For 13 crystals of 5 elements, the volume per atom and density were calculated with PET-OMAD-S+D3(BJ), using UPET 0.3.1, and the results are collected in the following table. Unlike the other columns, the mean atomic mass is obtained from the formula alone and was not calculated.

| crystal | structure | volume per atom (Å³) | density (g/cm³) | mean atomic mass (u) |
|---|---|---|---|---|
| Y3AlGa3InN8 | Pm | 13.8 | 5.49 | 46 |
| RbKY2Cd2As4 | Cm | 25.2 | 5.46 | 83 |
| Cs2NaLaBr2Cl4 | I4/mmm | 32.4 | 3.73 | 73 |
| Y2Sc2AlInN6 | P2/m | 11.8 | 5.79 | 41 |
| ZnCd3TeSe2S | Pm | 26.2 | 5.70 | 90 |
| AlGaIn2As2P2 | Fmm2 | 23.3 | 4.79 | 67 |
| NaLi3VInO6 | P1 | 11.7 | 3.61 | 25 |
| YScAl2In2N6 | P3m1 | 10.9 | 6.35 | 42 |
| Cs2GeSnBr3Cl3 | Pmmm | 31.8 | 4.20 | 80 |
| WMoTeSe2S | Pm | 19.4 | 8.53 | 100 |
| Al2In2SbAs2P | P1 | 25.2 | 4.83 | 73 |
| Al5Ga3In4As6P6 | P1 | 22.5 | 4.42 | 60 |
| SrLiHfBiO6 | F-43m | 13.5 | 7.09 | 58 |

At one end of the range lies Cs2NaLaBr2Cl4, whose volume per atom of 32.4 Å³ is the largest in the table. At the other end lies YScAl2In2N6, with 10.9 Å³. The mean atomic mass and the volume per atom are seen to rise together in most cases, so that crystals with a higher mean atomic mass tend to show a larger volume per atom. An exception to this is found in WMoTeSe2S and Cs2NaLaBr2Cl4. The mean atomic mass of WMoTeSe2S is higher (100 u against 73 u), yet its volume per atom is smaller, at 19.4 Å³ compared with 32.4 Å³. If the crystals that contain nitrogen are taken separately, 3 in number, their mean volume per atom is found to be 12.2 Å³, compared with 23.1 Å³ for the remainder.